For 7 crystals of 5 elements, I ran PBE calculations in VASP 6.6.1 and collected the band gap and formation energy in the table below. Unlike the other columns, the mean atomic mass comes from the formula, not from the calculations.

```
crystal                band gap (eV)  formation energy (eV/atom)  mean atomic mass (u)
ZrHfTi2Pb4O12 (Imm2)            2.31                      -2.426                  69.3
Ba2NaCu2AgO4 (P-1)              1.51                      -1.410                  59.7
Zr4Pd3PtSi3Ge (Pm)              0.00                      -1.021                  86.3
MgZn2Cd2CoO6 (Cm)               0.00                      -1.343                  44.6
Zn6Hg4Te5Se4S (Pm)              0.00                      -0.373                 109.0
CoNiPt6Si4Ge4 (Cm)              0.00                      -0.532                 105.7
NaSc2AgTe3Se (P4/mmm)           0.00                      -0.892                  85.3
```

Zn6Hg4Te5Se4S has the highest formation energy in the table at -0.373 eV/atom, and ZrHfTi2Pb4O12 the lowest formation energy at -2.426 eV/atom. There is a tendency for the mean atomic mass to be higher where the formation energy is higher. The trend breaks for MgZn2Cd2CoO6 and ZrHfTi2Pb4O12. Although MgZn2Cd2CoO6 has the higher formation energy of the two (-1.343 eV/atom and -2.426 eV/atom), its mean atomic mass is lower, at 44.6 u against 69.3 u.